Computed basal-plane product of resistivity and mean free path, formation energy and basal-plane phonon-limited resistivity at 300 K for a set of crystals of space group P4/mmm

In what follows, 7 crystals of space group P4/mmm are compared by their basal-plane product of resistivity and mean free path, formation energy and basal-plane phonon-limited resistivity at 300 K, all calculated with r2SCAN in the unnamed code.

| crystal | basal-plane product of resistivity and mean free path (×10⁻¹⁶ Ω m²) | formation energy (eV/atom) | basal-plane phonon-limited resistivity at 300 K (μΩ cm) |
|---|---|---|---|
| Al3AuRu2 | 12.691 | -0.698 | 6.0 |
| Al3Cu2Ru | 13.391 | -0.466 | 6.1 |
| NbRhIr2 | 11.178 | -0.648 | 7.9 |
| Ti3Ru2W | 8.242 | -0.542 | 10.0 |
| TaWSi4 | 17.421 | -0.347 | 11.3 |
| V3W | 4.638 | -0.039 | 17.6 |
| Nb3In | 13.747 | -0.086 | 25.0 |

Crystals with a higher formation energy mostly have a higher basal-plane phonon-limited resistivity at 300 K as well. For Al3Cu2Ru, the formation energy of -0.466 eV/atom exceeds the -0.648 eV/atom of NbRhIr2, yet its basal-plane phonon-limited resistivity at 300 K is lower, 6.1 μΩ cm against 7.9 μΩ cm, contrary to the trend. With 25.0 μΩ cm, Nb3In has the highest basal-plane phonon-limited resistivity at 300 K in the table, and Al3AuRu2 has the lowest, at 6.0 μΩ cm.